### Young's modulus, Poisson's ratio and longitudinal speed of sound of crystals of space group Cm that contain nitrogen

For 12 crystals of space group Cm that contain nitrogen, the table gives the Young's modulus, Poisson's ratio and longitudinal speed of sound that PET-OMAD-S calculations in UPET yield.

```
crystal,Young's modulus (GPa),Poisson's ratio,longitudinal speed of sound (km/s)
GaIn3AsN3,102,0.33,4.807
Ta5NbN3,318,0.30,5.385
Sc2AsN,62,0.39,5.560
TaNbN,299,0.30,5.758
Zr2Hf2CN3,374,0.24,6.509
ScAlInN3,148,0.33,6.833
Zr2WMoN4,411,0.26,7.130
Zr2VWN4,387,0.26,7.195
Al3GaIn2N6,218,0.29,7.304
Y3Sc2Al3N8,270,0.25,8.054
LiSiGeN3,240,0.21,8.240
B2PN,422,0.18,11.997
```

The lowest Poisson's ratio belongs to B2PN (0.18), the highest Poisson's ratio to Sc2AsN (0.39). Crystals with a higher longitudinal speed of sound mostly have a lower Poisson's ratio.

Compare Al3GaIn2N6 with Zr2Hf2CN3: the longitudinal speed of sound is 7.304 km/s for Al3GaIn2N6 and 6.509 km/s for Zr2Hf2CN3, while the Poisson's ratio is 0.29 and 0.24. So the crystal with the higher longitudinal speed of sound here has the higher Poisson's ratio. Crystals that contain scandium, 3 in this table, reach a mean Poisson's ratio of 0.32, while the others average 0.26. Calculations of this kind do not show whether all of these crystals can be made, and some of them exist only on paper.